Here are 9 crystals of space group R-3 together with their shear modulus, density and Debye temperature. These values are calculated, not measured: the method is PET-MAD-S 1.6, and the program is UPET.

| crystal | shear modulus (GPa) | density (g/cm³) | elastic Debye temperature (K) |
|---|---|---|---|
| LiBiF6 | 21 | 5.20 | 279.0 |
| Zr3CN | 105 | 6.66 | 531.0 |
| MgSnO3 | 87 | 5.62 | 580.6 |
| LiBiBr6 | 4 | 4.81 | 93.2 |
| TiCu2WO6 | 82 | 7.26 | 514.1 |
| Ge | 42 | 5.76 | 324.1 |
| TiZnCl6 | 21 | 3.09 | 310.8 |
| Li2MoGeSe6 | 20 | 5.39 | 235.4 |
| LiBiCl6 | 10 | 3.51 | 191.9 |

As a rule, shear modulus and density move together in this table. A higher shear modulus tends to come with a higher density, though not in every case. A departure from this is found for TiZnCl6 and LiBiBr6. Although the shear modulus of TiZnCl6 is higher (21 GPa versus 4 GPa), its density is lower (3.09 g/cm³ versus 4.81 g/cm³). The highest density in the table belongs to TiCu2WO6 (7.26 g/cm³). The lowest belongs to TiZnCl6 (3.09 g/cm³).